### Calculated gap between filled and empty levels and maximum atomic spin moment of point defects in crystals that contain oxygen

We calculated the gap between filled and empty levels and maximum atomic spin moment of 15 point defects in crystals that contain oxygen using PBEsol as implemented in VASP 6.6.1. The table below collects the values.

```
crystal    crystal structure                               defect  gap between filled and empty levels (eV)  max. spin moment of an atom (μB)
AlGaO3                   R32           Zn-doped, cell of 40 atoms                                     0.000                              0.11
MnSO4                   Cmcm                              12.5% N                                     0.000                              4.09
BaTiO3                  Amm2         Ti vacancy, cell of 29 atoms                                     0.000                              0.37
Zr3SiO8                P-43m            V-doped, cell of 48 atoms                                     0.000                              0.93
LiTi2InO6                 R3         In vacancy, cell of 39 atoms                                     0.000                              0.36
Sr2TiGeO6              Fm-3m            P-doped, cell of 40 atoms                                     0.000                              0.29
TiZnO3                   R3c                             12.5% Al                                     0.000                              0.21
MnSeO4                  Cmcm  Mn-on-Se antisite, cell of 36 atoms                                     0.024                              4.34
ZrHf3O8                P-4m2         Zr vacancy, cell of 47 atoms                                     0.128                              0.53
InCuO2                  R-3m     O interstitial, cell of 29 atoms                                     0.206                              0.41
LiNbO3                   R3c           Ga-doped, cell of 40 atoms                                     0.268                              0.43
Li8ZrO6                  R-3                              8.33% N                                     0.355                              0.50
Ca2GeO4               P2_1/c           Cl-doped, cell of 28 atoms                                     0.364                              0.27
Mg3Al2O6                 R3m                              5.56% N                                     0.414                              0.49
BeO                 P4_2/mnm                              6.25% N                                     0.713                              0.49
```

In this table, the gap between filled and empty levels and the maximum atomic spin moment showed no clear relation to each other. Averaged over the 4 crystals that contain titanium, the gap between filled and empty levels came to 0.000 eV. For the others it was 0.225 eV.